Here 16 carbon-doped crystals are set side by side by their density of states near the Fermi level and substitution energy. Every value was computed with r2SCAN using the unnamed code.

| crystal | crystal structure | defect | DOS within 0.4 eV of the Fermi level (states/eV per atom) | substitution energy (eV) |
|---|---|---|---|---|
| HfWN2 | P-6m2 | C-doped, cell of 36 atoms | 0.12 | 0.651 |
| Co3CuN | Pm-3m | C-doped, cell of 40 atoms | 0.52 | 0.669 |
| ZrMoN2 | P-6m2 | C-doped, cell of 36 atoms | 0.42 | 0.838 |
| Ga2AsN | R3m | C-doped, cell of 28 atoms | 0.11 | 0.909 |
| TiMo7N8 | P3m1 | C-doped, cell of 32 atoms | 0.43 | 1.022 |
| In2AsN | R3m | C-doped, −2% biaxial strain in the (0001) plane, cell of 28 atoms | 0.15 | 1.359 |
| Hf2TiNb3N6 | P3m1 | C-doped, cell of 48 atoms | 0.29 | 1.365 |
| Zr3InN2 | P6_3/mmc | C-doped, cell of 36 atoms | 0.46 | 1.459 |
| NbN | WC type | C-doped, −0.5% biaxial strain in the (0001) plane, cell of 54 atoms | 0.14 | 1.812 |
| AlGa4P2N3 | R3m | C-doped, cell of 30 atoms | 0.06 | 1.953 |
| V5S4 | I4/m | C-doped, cell of 27 atoms | 0.60 | 2.206 |
| Sc3GeN2 | P6_3/mmc | C-doped, cell of 36 atoms | 0.21 | 2.557 |
| Mo5Si3 | I4/mcm | C-doped, cell of 32 atoms | 0.65 | 3.071 |
| Ca4In2N | I4_1/amd | C-doped, cell of 28 atoms | 0.38 | 3.541 |
| NiSi | P2_13 | C-doped, cell of 32 atoms | 0.29 | 3.616 |
| AcN | wurtzite | C-doped, cell of 48 atoms | 0.19 | 3.681 |

The density of states near the Fermi level spans a range from 0.06 states/eV per atom for C-doped AlGa4P2N3 up to 0.65 states/eV per atom for C-doped Mo5Si3. The substitution energy and the density of states near the Fermi level show no clear connection in this table. Taken as a group, the 13 crystals that contain nitrogen reach an average density of states near the Fermi level of 0.27 states/eV per atom, whereas the rest average 0.51 states/eV per atom.

The defects considered here are neutral, and their energies refer to atoms exchanged with the pure elements.